The density of states near the Fermi level and maximum atomic spin moment of 7 films with (001) faces were determined by WC calculations in FLEUR and are presented below. Structural relaxation preceded the present calculations and was carried out with PBEsol.

<table>
<tr><th>crystal</th><th>crystal structure</th><th>film</th><th>DOS within 0.2 eV of the Fermi level (states/eV per atom)</th><th>max. spin moment of an atom (μB)</th></tr>
<tr><td>HoBi(001)</td><td>rock salt</td><td>6.3 Å</td><td>8.98</td><td>3.608</td></tr>
<tr><td>TiAu2(001)</td><td>I4/mmm</td><td>8.5 Å</td><td>1.11</td><td>0.132</td></tr>
<tr><td>GdP(001)</td><td>rock salt</td><td>17.0 Å</td><td>0.10</td><td>6.969</td></tr>
<tr><td>MgFeNiO3(001)</td><td>–</td><td>13 Å, Ni at the surface</td><td>0.52</td><td>3.577</td></tr>
<tr><td>Al3Fe2(001)</td><td>I4/mmm</td><td>21.4 Å</td><td>0.86</td><td>0.000</td></tr>
<tr><td>Co(001)</td><td>fcc</td><td>20.8 Å</td><td>1.14</td><td>1.841</td></tr>
<tr><td>Fe(001)</td><td>bcc</td><td>5.6 Å</td><td>1.51</td><td>2.860</td></tr>
</table>

The present results reveal no clear association between density of states near the Fermi level and maximum atomic spin moment.